Calculated with rVV10 in the unnamed code, the formation energy, mean nearest-neighbour distance and density of 8 crystals that contain arsenic are summarized in the following table.

\begin{tabular}{lrrr}
\hline
crystal & formation energy (eV/atom) & mean nearest-neighbour distance (Å) & density (g/cm³) \\
\hline
Ga2B4AsN5 (Cm) & -0.582 & 1.579 & 3.374 \\
Mn2AsBr (P3m1) & -0.098 & 2.488 & 4.673 \\
AsP3Te6 (Cm) & 0.131 & 2.680 & 5.444 \\
AsPTe3 (P2/m) & 0.101 & 2.852 & 5.691 \\
AsPTe3 (C2/m) & 0.100 & 2.839 & 5.703 \\
As2Te2Se (R-3m) & -0.052 & 2.867 & 5.761 \\
Sb2As4Te8S (C2/m) & -0.039 & 2.910 & 5.845 \\
Bi3As (Cm) & 0.064 & 2.933 & 8.781 \\
\hline
\end{tabular}

Of all entries, Bi3As has the largest mean nearest-neighbour distance (2.933 Å) and Ga2B4AsN5 the smallest (1.579 Å). Crystals with a larger mean nearest-neighbour distance tend to have a higher density as well. Exceptions do occur. AsPTe3 (P2/m) has a larger mean nearest-neighbour distance than AsPTe3 (C2/m) (2.852 Å against 2.839 Å), yet its density is lower (5.691 g/cm³ against 5.703 g/cm³). Sb2As4Te8S and Bi3As have nearly the same mean nearest-neighbour distance (2.910 Å and 2.933 Å) but clearly different densities (5.845 g/cm³ and 8.781 g/cm³).